## The densities of crystals that contain phosphorus

My calculations with PBEsol in VASP 6.6.1 gave the densities of the 8 crystals that contain phosphorus shown in the table. The column with the mean atomic mass only depends on the formula, so it is not a calculated result.

\begin{tabular}{lrr}
\hline
crystal & density (g/cm³) & mean atomic mass (u) \\
\hline
Ni2AsP (Amm2) & 7.1 & 55.8 \\
AlGa3PN3 (Cm) & 4.9 & 38.6 \\
Al6AsP2N3 (P3m1) & 3.1 & 28.4 \\
ScAlAsP (Pmn2\_1) & 3.3 & 44.5 \\
Na3PSe2S2 (Cc) & 3.0 & 40.3 \\
GeP2 (Pa-3) & 4.3 & 44.9 \\
In8Sb3As4P (R3m) & 5.5 & 100.9 \\
NbP2 (C2/m) & 5.5 & 51.6 \\
\hline
\end{tabular}

The density ranges from 3.0 g/cm³ for Na3PSe2S2 to 7.1 g/cm³ for Ni2AsP. There is a rough trend in the table. The crystals with a higher mean atomic mass usually also have a higher density. I noticed at least one case that does not fit. With 44.5 u, the mean atomic mass of ScAlAsP is higher than the 38.6 u of AlGa3PN3, but the density of ScAlAsP is lower, at 3.3 g/cm³ against 4.9 g/cm³. Although the atoms of ScAlAsP are heavier, it is less dense than AlGa3PN3 because they take up more room, 22.19 Å³ per atom against 13.15 Å³. Since density is the mean atomic mass over the volume per atom, this fully explains the difference.